Computed mean nearest-neighbour distance and density, crystals of space group Imm2 that contain oxygen

The table below lists the mean nearest-neighbour distance and density of 13 crystals of space group Imm2 that contain oxygen, which we calculate with PET-OMat-S in UPET. The mean atomic mass is not a calculated result. It follows from the formula.

```
crystal       mean nearest-neighbour distance (Å)  density (g/cm³)  mean atomic mass (u)
SiGeO4                                     1.6477            2.377                 27.45
ZnSiO3                                     1.8501            5.194                 28.29
Ti3SiO4                                    2.0952            4.663                 29.46
TaNbCr2O8                                  1.9723            6.155                 42.15
CrW2MoO12                                  1.8191            5.229                 44.23
HfWSi2O8                                   1.8191            7.348                 45.54
Zr3SiO4                                    2.2463            5.979                 45.72
BaSrRu2O6                                  2.1293            6.731                 52.31
Ta2NbMnO8                                  2.0040            7.215                 53.14
Sr2CdWO6                                   2.1189            6.444                 56.75
Ti2Pb4Sb2O13                               2.0606            7.769                 65.53
Sr2PtS2O2                                  2.2834            5.776                 66.63
Hf3SiO4                                    2.2234           10.226                 78.44
```

In most cases, a higher mean atomic mass goes together with a larger mean nearest-neighbour distance. One departure is seen for Ti2Pb4Sb2O13, whose mean atomic mass of 65.53 u is higher than the 45.72 u of Zr3SiO4, while its mean nearest-neighbour distance of 2.0606 Å is smaller than the 2.2463 Å of Zr3SiO4. The mean atomic mass of HfWSi2O8 (45.54 u) is close to that of Zr3SiO4 (45.72 u), while their mean nearest-neighbour distances differ clearly: 1.8191 Å against 2.2463 Å. Along Ti3SiO4 2.0952 Å, Zr3SiO4 2.2463 Å, Hf3SiO4 2.2234 Å, where one element moves down its group, the mean nearest-neighbour distance goes up at some steps and down at others. The mean nearest-neighbour distance ranges from 1.6477 Å for SiGeO4 to 2.2834 Å for Sr2PtS2O2.